### Worked example: band gap, mean nearest-neighbour distance and density of states near the Fermi level of crystals that contain aluminium

This exercise uses 14 crystals that contain aluminium. Their band gap, mean nearest-neighbour distance and density of states near the Fermi level come from calculations with revPBE in Quantum ESPRESSO.

```
crystal             band gap (eV)  mean nearest-neighbour distance (Å)  DOS within 0.2 eV of the Fermi level (states/eV per atom)
NbAl2 (P6/mmm)                0.0                               2.6728                                                        0.6
AlMo (R-3m)                   0.0                               2.7929                                                        0.6
TaAl (R-3m)                   0.0                               2.8989                                                        0.6
TaAlB4 (Pmmm)                 0.0                               1.9616                                                        0.2
NbAlC (P4/nmm)                0.0                               2.0927                                                        0.5
AlPd (CsCl type)              0.0                               2.6761                                                        0.3
NbAlB4 (Pmmm)                 0.0                               1.9629                                                        0.2
Li2AlPd (F-43m)               0.0                               2.6648                                                        0.4
AlCu (R-3m)                   0.0                               2.6235                                                        0.4
AlNi (CsCl type)              0.0                               2.5199                                                        0.4
La2AlPtPb2 (Imm2)             0.0                               2.9367                                                        0.7
Zr3Al (Cu3Au type)            0.0                               3.1122                                                        0.8
VAlB4 (Pmmm)                  0.0                               1.9278                                                        0.3
Mg2AlPd (F-43m)               0.0                               2.8188                                                        0.3
```

- The mean nearest-neighbour distance and the density of states near the Fermi level mostly rise together. A crystal with a larger mean nearest-neighbour distance usually has a higher density of states near the Fermi level.
- AlPd has a larger mean nearest-neighbour distance than NbAlC (2.6761 Å against 2.0927 Å). Yet its density of states near the Fermi level is lower: 0.3 states/eV per atom against 0.5 states/eV per atom.
- A similar mean nearest-neighbour distance does not mean a similar density of states near the Fermi level. NbAl2 and AlPd show this. Their mean nearest-neighbour distance values are 2.6728 Å and 2.6761 Å. Their density of states near the Fermi level values are 0.6 states/eV per atom and 0.3 states/eV per atom.
- The mean nearest-neighbour distance ranges from 1.9278 Å for VAlB4 to 3.1122 Å for Zr3Al.
- The series VAlB4 1.9278 Å, NbAlB4 1.9629 Å, TaAlB4 1.9616 Å changes one element down a group. The mean nearest-neighbour distance changes direction along the way.